Calculated values of density of states near the Fermi level and distance to the site's neighbours for 8 point defects in crystals that contain titanium are collected in the table. All calculations used PBEsol and were run in VASP 6.6.1.

| crystal | crystal structure | defect | DOS within 0.4 eV of the Fermi level (states/eV per atom) | mean distance to neighbours (Å) |
|---|---|---|---|---|
| TiAl3 | C2/m | Mn-doped, cell of 24 atoms | 0.61 | 2.7671 |
| Ti2C | Fd-3m | 6.25% S | 0.59 | 2.2817 |
| Ti2O3 | R-3c | 6.25% Sn | 0.49 | 2.2943 |
| TiSi | Pnma | 12.5% Hf | 0.39 | 2.6620 |
| TiNbAlC | P-6m2 | 25% Sn | 0.37 | 2.9937 |
| Ti3Nb3Al2C4 | P-3m1 | 25% In | 0.31 | 3.0509 |
| Ti2InN3 | P-3m1 | S-doped, cell of 24 atoms | 0.29 | 2.4245 |
| ZrTiSe4 | – | 25% Al, sheet | 0.18 | 2.5851 |

The distance to the site's neighbours and the density of states near the Fermi level show no clear relation in this table. At the top of the density of states near the Fermi level scale stands Mn-doped TiAl3 with 0.61 states/eV per atom, at the bottom ZrTiSe4 with 25% Al with 0.18 states/eV per atom.